## The mean nearest-neighbour distance, formation energy and density of crystals of two elements

I ran PBE calculations in SIESTA for 10 crystals of two elements, and the table gives the mean nearest-neighbour distance, formation energy and density that came out of them.

```
crystal           mean nearest-neighbour distance (Å)  formation energy (eV/atom)  density (g/cm³)
GeO2 (P3_121)                                    1.79                     −1.4258             4.13
W3N8 (Cmmm)                                      1.97                      0.3945             8.10
ZnO (P4_2/mmc)                                   2.02                     −1.2823             5.54
SiC (WC type)                                    2.11                      1.0698             3.57
HfC (P6_3/mmc)                                   2.23                     −0.7407            10.60
Y2O3 (R-3c)                                      2.25                     −3.6173             5.06
LuN (rock salt)                                  2.38                     −2.0008            11.58
WSe3 (ReO3 type)                                 2.49                      0.2473             5.68
CdAs (Pbca)                                      2.60                     −0.0731             6.25
Si2Sn (P6/mmm)                                   2.68                      0.4369             4.66
```

As far as this table goes, the density does not follow the mean nearest-neighbour distance in any recognisable way. The mean nearest-neighbour distance of HfC (2.23 Å) is close to that of Y2O3 (2.25 Å). Their densities, however, differ clearly, at 10.60 g/cm³ and 5.06 g/cm³. The mean nearest-neighbour distance ranges from 1.79 Å for GeO2 to 2.68 Å for Si2Sn.